The volume per atom and shear modulus in the following table were computed in VASP with PBE, for 10 crystals of space group P4/mmm.

| crystal | volume per atom (Å³) | shear modulus (GPa) |
|---|---|---|
| Pb2SeS | 28.6 | 27.89 |
| NaInS | 27.9 | 13.40 |
| LaIn2Sn | 27.7 | 25.74 |
| CuAgCl2 | 19.8 | 5.76 |
| Na2ClF | 18.7 | 18.16 |
| CoAu | 14.6 | 52.75 |
| Sr2ZrSnO6 | 14.2 | 87.83 |
| ScZrRu6C2 | 13.6 | 154.90 |
| TiAlCo2 | 12.5 | 90.57 |
| MgZnO2 | 9.9 | 88.17 |

Crystals with a higher shear modulus mostly have a smaller volume per atom. Compare Pb2SeS and CuAgCl2: the shear modulus is higher for Pb2SeS (27.89 GPa, against 5.76 GPa), but the volume per atom is larger (28.6 Å³, against 19.8 Å³). The smallest volume per atom belongs to MgZnO2, at 9.9 Å³. The largest belongs to Pb2SeS, at 28.6 Å³.

The densities here are probably a little too low, since PBE usually gives volumes slightly larger than measured.